## Band gaps calculated for crystals of space group R3m

Using VASP 6.6.1, the band gaps of the 10 crystals of space group R3m collected in this table were computed with r2SCAN+rVV10. Before these calculations, the structures had been relaxed with PBEsol. No calculation is involved in the mean atomic mass, which follows from the composition given by the formula.

```
crystal,band gap (eV),mean atomic mass (u)
ZrCdSb2,0.0,111.8
YSbTeSe,0.0,104.3
Ge6BiAs,0.0,90.0
Ga3In2As5,0.2,81.3
GaInAsP,0.8,72.6
TiWCN,0.0,64.4
Ga3In2P5,1.2,59.4
GaInCdO4,1.1,51.6
Ga3In2N5,0.5,50.9
ScZnGaO4,2.9,34.9
```

The series Ga3In2N5 0.5 eV, Ga3In2P5 1.2 eV, Ga3In2As5 0.2 eV shows no consistent rise or fall of the band gap as one element is exchanged for those below it in its group. Moving to entries with a higher mean atomic mass, one usually finds that the band gap is smaller. An exception is Ga3In2As5: its mean atomic mass (81.3 u) is higher than that of TiWCN (64.4 u), yet its band gap, 0.2 eV, is larger than that of TiWCN (0.0 eV). The tendency is also broken by Ga3In2P5 and Ga3In2N5, since Ga3In2P5, despite its higher mean atomic mass (59.4 u, compared with 50.9 u for Ga3In2N5), has a band gap of 1.2 eV, which is larger than the 0.5 eV of Ga3In2N5. The 6 crystals that contain gallium have a mean band gap of 1.1 eV, compared with 0.0 eV for the rest.